### Computed electron affinity, ionisation energy and minimum direct gap for films that contain lead

Listed below are 16 films that contain lead with their electron affinity, ionisation energy and minimum direct gap, all calculated with HSE06@PBE using GPAW 26.7.0. The crystal structures had been relaxed beforehand with a different method, PBEsol.

```
crystal          crystal structure                     film  electron affinity (eV)  ionisation energy (eV)  minimum direct gap (eV)
Sn3PbO8(100)                  Cmmm                   10.2 Å                    6.78                   8.440                    1.691
PbBrF(100)                  P4/nmm                    4.1 Å                    3.12                   7.563                    4.493
SrPbF4(11-20)                 R-3m                    8.3 Å                    1.07                   7.222                    6.159
PbCl2(100)                    Pnma                   11.3 Å                    2.64                   6.507                    3.882
PbGeO3(001)                   C2/m                   13.4 Å                    3.96                   6.221                    2.307
BaSnPbO4(001)                    –  13 Å, Pb at the surface                    2.53                   6.193                    4.145
BaPbTe2(110)                     –  10 Å, Pb at the surface                    4.36                   5.613                    1.308
PbSnS2(10-10)                 R-3m                    4.8 Å                    3.78                   5.204                    1.426
Pb2Bi2Te5(010)                  Cm                   12.7 Å                    3.75                   5.124                    1.428
SnPbTeSe(11-20)                R3m                    8.7 Å                    3.63                   4.804                    1.201
Pb6SeS5(100)                  C2/m                   12.6 Å                    3.36                   4.798                    1.444
PbSe(001)                rock salt                   12.2 Å                    3.39                   4.641                    1.251
Si2PbC3(11-20)                P3m1                    9.9 Å                    3.64                   4.526                    0.957
Pb5TeS4(110)                  I4/m                    6.7 Å                    3.18                   4.478                    1.298
Sn2PbSe3(001)                    –   9 Å, Sn at the surface                    3.81                   4.440                    0.649
SnPb2TeSe2(010)               Imm2                    9.3 Å                    3.64                   4.372                    0.846
```

A higher ionisation energy mostly goes with a larger minimum direct gap in this table. An exception appears when Sn3PbO8(100) is compared with BaSnPbO4(001). With an ionisation energy of 8.440 eV against 6.193 eV, Sn3PbO8(100) has the higher ionisation energy, while its minimum direct gap (1.691 eV) is smaller than that of BaSnPbO4(001) (4.145 eV).

For the 5 crystals that contain selenium, the mean minimum direct gap is 1.078 eV, against 2.645 eV for the rest. SrPbF4(11-20) has the largest minimum direct gap in the set, 6.159 eV, while Sn2PbSe3(001) has the smallest minimum direct gap, 0.649 eV.